# Crystals that contain oxygen: volume per atom and density

The volume per atom and density given here for 9 crystals that contain oxygen came from SevenNet-l3i5 calculations run in SevenNet. The column of mean atomic mass was derived from the chemical formula alone and was not calculated.

```
crystal,mean atomic mass (u),volume per atom (Å³),density (g/cm³)
Ba2CuHgO4 (P4/mmm),75.3,18.93,6.6
HfTiTaNbO8 (Cmm2),52.4,12.07,7.2
Sr2ZnReO6 (Fm-3m),52.3,12.93,6.7
Mg2ZnO3 (P6_3/mmc),27.0,11.53,3.9
GaCuO2 (Cmmm),41.3,12.86,5.3
ZrSO (P4/nmm),46.4,14.05,5.5
Zr2SiGeO8 (Pmmm),34.3,11.09,5.1
LuScAlBiO6 (R3),55.2,12.39,7.4
La3ScO6 (R3),55.8,15.99,5.8
```

In most pairs of crystals, the one with the larger volume per atom also had the higher mean atomic mass. An example that did not follow was ZrSO against LuScAlBiO6. The volume per atom was 14.05 Å³ for ZrSO and 12.39 Å³ for LuScAlBiO6, yet the mean atomic mass of ZrSO (46.4 u) was lower than that of LuScAlBiO6 (55.2 u). Ba2CuHgO4 came out with the largest volume per atom (18.93 Å³), while Zr2SiGeO8 had the smallest (11.09 Å³).